Minimum direct gaps of crystals that contain aluminium

ABINIT was used to calculate minimum direct gaps at the PBE level for 9 crystals that contain aluminium, and the table reports the values obtained. Mean atomic masses are obtained from the formulas, not from the calculations.

```
crystal       structure  minimum direct gap (eV)  mean atomic mass (u)
LuScAl2O6          Pmma                     3.72                 36.99
Al3GaO6              Cm                     3.96                 24.67
AlInAsP            P3m1                     0.64                 61.92
LuAlBi2O6            R3                     3.16                 71.59
Al5AgSe8          F-43m                     0.42                 62.47
Al2In2SbAs2P         C2                     0.55                 73.27
Al3Ga2InP6         P31m                     1.56                 43.42
MgZrAl2O6           R32                     3.76                 26.55
Sc3AlN4              Pm                     1.69                 27.23
```

The largest value of minimum direct gap is found for Al3GaO6, the smallest for Al5AgSe8. The two values are 3.96 eV and 0.42 eV. Mean atomic mass and minimum direct gap tend to move in opposite directions in this table. LuAlBi2O6 and AlInAsP deviate from this tendency. LuAlBi2O6 has the higher mean atomic mass of the two (71.59 u against 61.92 u), yet its minimum direct gap is larger than that of AlInAsP (3.16 eV against 0.64 eV). Mean minimum direct gap: 3.65 eV for the 4 crystals that contain oxygen, 0.97 eV for the remaining crystals.